Zinc-doped crystals compared by distance to the site's neighbours, change in volume per atom and maximum gap near the Fermi level

For 10 zinc-doped crystals, distance to the site's neighbours, change in volume per atom and maximum gap near the Fermi level were calculated with rVV10, using the unnamed plane-wave code. The results are collected below.

| crystal | crystal structure | defect | mean distance to neighbours (Å) | change in volume (%) | max. gap near the Fermi level (eV) |
|---|---|---|---|---|---|
| BN | P6_3/mmc | Zn-doped, cell of 48 atoms | 1.89 | 4.4 | 3.19 |
| LiAlO2 | P4_12_12 | Zn-doped, cell of 32 atoms | 2.14 | 3.4 | 3.65 |
| GeSe | Pnma | Zn-doped, cell of 32 atoms | 2.42 | 0.6 | 0.88 |
| GeSb2Te4 | R3m | Zn-doped, cell of 28 atoms | 2.66 | 0.1 | 0.36 |
| Sc2Ge2Te5 | P-3m1 | Zn-doped, cell of 36 atoms | 3.31 | 0.1 | 0.57 |
| GeS2 | P4_2/nmc | Zn-doped, cell of 24 atoms | 2.33 | -0.8 | 0.76 |
| Ga4Te3S | Cm | Zn-doped, cell of 32 atoms | 2.61 | -0.8 | 0.42 |
| Ga3InTeS3 | P3m1 | Zn-doped, cell of 32 atoms | 2.44 | -1.1 | 0.39 |
| GeBi2Te4 | R-3m | Zn-doped, cell of 28 atoms | 3.34 | -1.3 | 0.66 |
| HgCN2 | P2_1/c | Zn-doped, cell of 32 atoms | 2.01 | -2.6 | 1.69 |

The largest distance to the site's neighbours belongs to Zn-doped GeBi2Te4 with 3.34 Å, the smallest distance to the site's neighbours to Zn-doped BN with 1.89 Å. For most crystals, the larger the maximum gap near the Fermi level, the smaller the distance to the site's neighbours. The trend does not always hold. Zn-doped GeBi2Te4 has a larger maximum gap near the Fermi level than Zn-doped Ga3InTeS3 (0.66 eV against 0.39 eV), yet its distance to the site's neighbours is larger: 3.34 Å compared with 2.44 Å. Splitting the table by whether the crystals contain tellurium gives a mean distance to the site's neighbours of 2.87 Å for those 5 and 2.16 Å for the others.